The table lists maximum shift of a host atom, gap between filled and empty levels and outward shift of the neighbours for 13 fluorine vacancies. All values are calculated with PBE in VASP.

| crystal | crystal structure | defect | max. shift of a host atom (Å) | gap between filled and empty levels (eV) | mean outward shift of neighbours (Å) |
|---|---|---|---|---|---|
| CdF2 | fluorite | F vacancy, cell of 23 atoms | 0.182 | 0.00 | 0.07 |
| Na5LiF6 | P-3m1 | F vacancy (site 2 of 3), cell of 35 atoms | 0.066 | 0.00 | 0.06 |
| InF3 | R-3c | F vacancy, cell of 31 atoms | 0.134 | 0.00 | 0.05 |
| H4NF | P6_3mc | F vacancy, cell of 35 atoms | 0.037 | 0.00 | 0.03 |
| Na3ZrF8 | Cmcm | F vacancy (next to 1 Na and 1 Zr), cell of 23 atoms | 0.784 | 0.11 | 0.00 |
| MgF2 | P4_2/mnm | F vacancy, −1.6% biaxial strain in the (001) plane, cell of 23 atoms | 0.023 | 0.55 | 0.00 |
| BaZnPF | P4/nmm | F vacancy, cell of 31 atoms | 0.203 | 0.00 | −0.01 |
| PbClF | P4/nmm | F vacancy, cell of 23 atoms | 0.174 | 0.26 | −0.02 |
| MgMn3F8 | Immm | F vacancy (site 3 of 3), cell of 23 atoms | 0.179 | 0.00 | −0.03 |
| MgZnF4 | Cmmm | F vacancy (next to 2 Mg and 1 Zn), −2% biaxial strain in the (001) plane, cell of 23 atoms | 0.480 | 0.17 | −0.07 |
| MgMnF4 | Cmmm | F vacancy (next to 1 Mg and 2 Mn), cell of 23 atoms | 0.169 | 0.65 | −0.09 |
| MnZnF4 | Cmmm | F vacancy (next to 2 Mn and 1 Zn), cell of 23 atoms | 0.866 | 0.43 | −0.39 |
| LiHF2 | R-3m | F vacancy, −2% biaxial strain in the (0001) plane, cell of 31 atoms | 0.521 | 2.50 | −0.52 |

Gap between filled and empty levels tends to fall as outward shift of the neighbours rises in this table. An exception is the F vacancy in Na3ZrF8: its outward shift of the neighbours is larger than that of the F vacancy in MgMn3F8 (0.00 Å against −0.03 Å), yet its gap between filled and empty levels is larger (0.11 eV against 0.00 eV).